I have now computed volume per atom and Drude plasma energy for 16 crystals that contain vanadium with PBEsol, running VASP, and the results are collected in the following table.

| crystal | volume per atom (Å³) | Drude plasma energy (eV) |
|---|---|---|
| ZrVB2 (P4/mmm) | 11.947 | 5.83 |
| VWGe (I4mm) | 14.249 | 5.16 |
| Ti2VC3 (Immm) | 9.475 | 4.66 |
| ZrVC2 (P4/mmm) | 10.840 | 4.60 |
| VPt3 (Cu3Au type) | 14.471 | 4.55 |
| Zr2VC3 (Immm) | 11.428 | 4.28 |
| ScVN2 (R-3m) | 9.588 | 4.18 |
| V3Cu2 (I4/mmm) | 12.356 | 4.07 |
| Ti2VFe3 (P-3m1) | 12.017 | 3.98 |
| V5Al (Cmmm) | 13.304 | 3.87 |
| TaVSi2 (P-6m2) | 19.240 | 3.57 |
| TiV2CN2 (P-6m2) | 8.971 | 3.48 |
| V5Si (Cmmm) | 12.770 | 3.37 |
| Ta2VSiC2 (I4mm) | 13.005 | 2.48 |
| VAgTe2 (R-3m) | 22.924 | 2.39 |
| VWCN (P3m1) | 9.461 | 2.14 |

Knowing the volume per atom of a crystal here tells me little about its Drude plasma energy. I compared Ti2VC3 and VWCN, whose volume per atom is almost the same at 9.475 Å³ and 9.461 Å³. Their Drude plasma energy, however, is clearly different, 4.66 eV for the first and 2.14 eV for the second.